We calculated the formation energy, volume per atom and density of 12 crystals that contain carbon with PET-OMAD-S, running UPET, and the values are set out in the table below. Unlike the other columns, the mean atomic mass was not calculated but taken from the chemical formula.

```
crystal    structure  formation energy (eV/atom)  volume per atom (Å³)  density (g/cm³)  mean atomic mass (u)
MgC2          I4/mmm                      0.4766                  12.0             2.22                 16.11
CaC2          I4/mmm                      0.0680                  15.4             2.30                 21.37
Si2GeC2          R3m                      0.2077                  12.4             4.08                 30.56
NbSiC2         P-4m2                      0.0654                  12.2             4.95                 36.25
Sc2GaC2       I4/mmm                     −0.4387                  13.4             4.55                 36.73
Ti2V2CN         C2/m                     −0.9526                  11.4             5.42                 37.27
Ta2VSi3C6       P3m1                      0.0336                  11.7             6.70                 47.43
TiTaVC3         I4mm                     −0.7251                   9.9             8.81                 52.63
Ge4C            C2/m                      0.3439                  17.8             5.63                 60.51
TaGeSnC         P3m1                      0.6411                  18.0             8.88                 96.08
HfAlWC         P-6m2                     −0.4072                  14.4            11.58                100.33
GePb4C3         Amm2                      1.3149                  21.4             9.09                117.18
```

Where the volume per atom was larger, the formation energy was mostly higher too. An exception was found in HfAlWC and MgC2. Although the volume per atom was larger for HfAlWC (14.4 Å³) than for MgC2 (12.0 Å³), the formation energy of HfAlWC was lower: −0.4072 eV/atom against 0.4766 eV/atom. The tendency was likewise broken by Sc2GaC2 when set beside NbSiC2. Its volume per atom was larger, 13.4 Å³ as opposed to 12.2 Å³ for NbSiC2, while its formation energy was lower, −0.4387 eV/atom as opposed to 0.0654 eV/atom. Of all the crystals listed, GePb4C3 had the highest formation energy and Ti2V2CN the lowest.